The entries of the following table give the effective electron mass and elastic constant C33 of 8 crystals that contain indium, as computed with r2SCAN in the unnamed plane-wave code.

```json
[
  {"crystal": "GaInHgTe4 (I-4)", "electron mass (mₑ)": 0.115, "C33 (GPa)": 41.1},
  {"crystal": "GaInCdTe4 (I-4)", "electron mass (mₑ)": 0.136, "C33 (GPa)": 41.7},
  {"crystal": "GaInCdSe4 (I-4)", "electron mass (mₑ)": 0.154, "C33 (GPa)": 49.2},
  {"crystal": "KInSe2 (R-3m)", "electron mass (mₑ)": 0.169, "C33 (GPa)": 67.3},
  {"crystal": "CaInAsSe (R3m)", "electron mass (mₑ)": 0.075, "C33 (GPa)": 77.1},
  {"crystal": "MgGaInS4 (R3m)", "electron mass (mₑ)": 0.220, "C33 (GPa)": 87.6},
  {"crystal": "Sc2AlInO6 (R3)", "electron mass (mₑ)": 0.512, "C33 (GPa)": 282.3},
  {"crystal": "Y2ScInN4 (R-3m)", "electron mass (mₑ)": 0.427, "C33 (GPa)": 352.7}
]
```

The elastic constant C33 ranges from 41.1 GPa for GaInHgTe4 to 352.7 GPa for Y2ScInN4. On the whole, the elastic constant C33 follows the effective electron mass, with crystals of larger effective electron mass mostly showing a higher elastic constant C33. A counterexample is provided by GaInCdTe4, whose effective electron mass of 0.136 mₑ is larger than the 0.075 mₑ of CaInAsSe, while its elastic constant C33 of 41.7 GPa is lower than that of CaInAsSe, which is 77.1 GPa. For the 4 crystals that contain gallium, the elastic constant C33 averages 54.9 GPa. The remaining entries average 194.8 GPa. It should be kept in mind that such calculations say nothing about whether each of these crystals can be made. Some are known only on paper.